Calculated values of band gap and mean nearest-neighbour distance are given below for 10 films with (11-20) faces that contain chlorine. All calculations used PBE and were run in GPAW.

\begin{tabular}{lrrrr}
\hline
crystal & crystal structure & film & band gap (eV) & mean nearest-neighbour distance (Å) \\
\hline
Na3BrCl2(11-20) & P-6m2 & 4.0 Å & 4.80 & 2.6698 \\
BaHfCCl(11-20) & R3m & 3.6 Å & 0.00 & 2.3759 \\
K3BrCl2(11-20) & P-6m2 & 4.5 Å & 4.58 & 3.0024 \\
LiCl(11-20) & wurtzite & 11.8 Å & 5.87 & 2.3427 \\
Na2BrCl(11-20) & R-3m & 10.4 Å & 3.83 & 2.8122 \\
PbClF(11-20) & P6\_3/mmc & 8.5 Å & 3.84 & 2.5112 \\
Tl3ICl2(11-20) & P-6m2 & 9.2 Å & 2.56 & 3.0743 \\
CuCl(11-20) & wurtzite & 7.7 Å & 1.41 & 2.2772 \\
CsMgCl3(11-20) & P6\_3/mmc & 14.9 Å & 4.70 & 2.7123 \\
NaAgBrCl(11-20) & R3m & 6.2 Å & 2.54 & 2.6120 \\
\hline
\end{tabular}

No clear trend links mean nearest-neighbour distance with band gap across these crystals. At the top of the range for mean nearest-neighbour distance is Tl3ICl2(11-20), with 3.0743 Å. At the bottom is CuCl(11-20), with 2.2772 Å.